# Table of change in volume per atom and distance to the site's neighbours for a set of point defects in crystals that contain sulfur

Here are 10 point defects in crystals that contain sulfur with their change in volume per atom and distance to the site's neighbours. Every value was computed with MACE-MPA-0, and the runs were done in MACE.

```
crystal      crystal structure                      defect  change in volume (%)  mean distance to neighbours (Å)
ScCuSO                    Pmm2                      25% Zn                   0.9                            2.167
AlCuHg2S4                  I-4  Au-doped, cell of 40 atoms                  -0.8                            2.534
Mg2SnS4                   Pnma  Na-doped, cell of 28 atoms                   2.4                            2.807
In2S3                     R-3c  Cd-doped, cell of 30 atoms                   0.1                            2.707
Zn6TeSeS4                 P3m1  Sb-doped, cell of 36 atoms                   2.2                            2.840
MgZn3TeS3                 P3m1   I-doped, cell of 32 atoms                   0.5                            2.818
Cd3SeS2                  P-3m1                      25% Bi                   6.4                            3.161
CuInS2                   P-4m2                      25% Zn                  -3.4                            2.387
CdAg2SnSeS3                 Cm  Zn-doped, cell of 32 atoms                  -1.1                            2.424
HfSn3S8                   R-3m                    6.25% Cl                   2.2                            2.784
```

Sorting the table by distance to the site's neighbours shows that the change in volume per atom mostly increases along with it, in the sense that a larger distance to the site's neighbours tends to go with a larger change in volume per atom. An exception to this trend shows up with Au-doped AlCuHg2S4 and ScCuSO with 25% Zn. Although Au-doped AlCuHg2S4 has the larger distance to the site's neighbours of the two (2.534 Å against 2.167 Å), its change in volume per atom is smaller, at -0.8 % against 0.9 %.

The same happens with I-doped MgZn3TeS3 and HfSn3S8 with 6.25% Cl. Although I-doped MgZn3TeS3 has the larger distance to the site's neighbours of the two (2.818 Å versus 2.784 Å), its change in volume per atom is smaller, with 0.5 % for I-doped MgZn3TeS3 against 2.2 % for HfSn3S8 with 6.25% Cl. The mean change in volume per atom is -1.1 % among the 3 crystals that contain copper and 1.8 % among the rest. Among these crystals, Cd3SeS2 with 25% Bi has the largest change in volume per atom, at 6.4 %, while CuInS2 with 25% Zn has the smallest change in volume per atom, at -3.4 %.